Minimum direct gap and ionisation energy of single layers

The table lists minimum direct gap and ionisation energy for 6 single layers. All values were calculated with LAK in VASP 6.6.1. Structure relaxation was done in a separate step with r2SCAN+D3(BJ).

```
crystal,minimum direct gap (eV),ionisation energy (eV)
InBr3,3.943,7.729
HfS2,2.697,6.861
BiIO,2.520,6.566
MoS2,1.861,6.164
ZrSeS,1.179,6.278
ZrPtSn2Se8,0.860,6.132
```

Of all crystals in the table, InBr3 has the highest ionisation energy, with 7.729 eV. ZrPtSn2Se8 has the lowest, with 6.132 eV. Sorting by minimum direct gap gives a rough picture of the ionisation energy. Crystals with a larger minimum direct gap mostly also have a higher ionisation energy. MoS2 and ZrSeS are an example of an exception. Although the minimum direct gap of MoS2 is larger, at 1.861 eV against 1.179 eV, its ionisation energy is lower, at 6.164 eV against 6.278 eV.